Computed volume per atom and density for crystals of space group Amm2 that contain silicon

For 15 crystals of space group Amm2 that contain silicon, the table gives the volume per atom and density as obtained from PBE calculations carried out with VASP. The mean atomic mass is simply obtained from the formula, whereas the other values come from the calculations.

| crystal | volume per atom (Å³) | mean atomic mass (u) | density (g/cm³) |
|---|---|---|---|
| ZrHfRe2Si2 | 16.0 | 116.4 | 12.061 |
| ZrHf3Si8 | 16.5 | 70.9 | 7.147 |
| Ti3Co2NiSi3 | 13.0 | 44.9 | 5.721 |
| TiCo4Mo5Si6 | 13.2 | 58.2 | 7.340 |
| Zr2VCo3Si3 | 13.8 | 54.9 | 6.590 |
| Mg14SiAs | 21.8 | 27.7 | 2.115 |
| Si5GeSnC | 18.4 | 43.0 | 3.876 |
| TiMoSi4 | 14.3 | 42.7 | 4.962 |
| Si6GeSn | 22.5 | 45.0 | 3.321 |
| W2SiGe3 | 15.0 | 102.3 | 11.320 |
| HfTi4Ta5Si6 | 15.8 | 90.2 | 9.487 |
| HfTaSi | 17.6 | 129.2 | 12.205 |
| RuMoSi2Ge2 | 14.4 | 66.4 | 7.663 |
| HfTa3Si8 | 15.4 | 78.8 | 8.487 |
| ZrTi3Si8 | 15.0 | 38.3 | 4.243 |

The volume per atom ranges from 13.0 Å³ for Ti3Co2NiSi3 to 22.5 Å³ for Si6GeSn. No clear trend links the density to the volume per atom among the entries listed. For any crystal, the density is the ratio of the mean atomic mass to the volume per atom. In units of u and Å³, this ratio must be multiplied by 1.6605 to express the density in g/cm³. The 3 crystals that contain cobalt have a mean volume per atom of 13.3 Å³, compared with 16.9 Å³ for the rest. Calculations of this kind cannot tell us whether all of these crystals can actually be made, and some of them exist only on paper.